Calculated maximum shift of a host atom and maximum gap near the Fermi level for gallium vacancies

Below are calculated values of the maximum shift of a host atom and maximum gap near the Fermi level for 15 gallium vacancies, obtained with PBEsol in the unnamed code.

```
crystal,crystal structure,defect,max. shift of a host atom (Å),max. gap near the Fermi level (eV)
AlGa3O6,R3,"Ga vacancy (site 3 of 3), cell of 39 atoms",0.20,3.22
Al2Ga2GeO8,C2/m,"Ga vacancy, cell of 25 atoms",0.19,2.91
NbGa2SbO8,Cm,"Ga vacancy (site 2 of 2), cell of 35 atoms",0.33,2.26
ScGaN2,R-3m,"Ga vacancy, cell of 27 atoms",0.15,1.64
Ga2CdO4,spinel,"Ga vacancy, cell of 27 atoms",0.28,1.41
InGaZnO4,R3m,"Ga vacancy, cell of 27 atoms",0.43,1.38
GaInCu2O4,C2/m,"Ga vacancy, cell of 31 atoms",0.38,1.01
Al2GaInN4,Pmm2,"Ga vacancy, cell of 31 atoms",0.23,1.00
Ga3In2P3S3,Pmm2,"Ga vacancy (next to 4 P), cell of 32 atoms",0.46,0.86
Al2Ga3As5,R3m,"Ga vacancy (site 3 of 3), cell of 39 atoms",0.30,0.58
Al4GaSb5,R3m,"Ga vacancy, cell of 39 atoms",0.43,0.58
Al3Ga4As7,R3m,"Ga vacancy (site 3 of 4), cell of 55 atoms",0.37,0.46
AlGa4As5,R3m,"Ga vacancy (site 1 of 4), cell of 39 atoms",0.36,0.45
Al2Ga4P5N,C2,"Ga vacancy (next to 4 P), cell of 35 atoms",0.60,0.40
GaP,R-3m,"Ga vacancy, cell of 27 atoms",0.51,0.21
```

Of all the crystals listed, the Ga vacancy in Al2Ga4P5N has the largest maximum shift of a host atom (0.60 Å) and the Ga vacancy in ScGaN2 the smallest (0.15 Å). As a rule, though not in every case, the crystals with a larger maximum shift of a host atom are those with a smaller maximum gap near the Fermi level. A counterexample is the Ga vacancy in InGaZnO4, whose maximum shift of a host atom (0.43 Å) is larger than that of the Ga vacancy in Al2Ga3As5 (0.30 Å) but whose maximum gap near the Fermi level (1.38 eV) is larger than the value for the Ga vacancy in Al2Ga3As5 (0.58 eV). The mean maximum shift of a host atom is 0.52 Å among the 3 crystals that contain phosphorus and 0.30 Å among those that do not.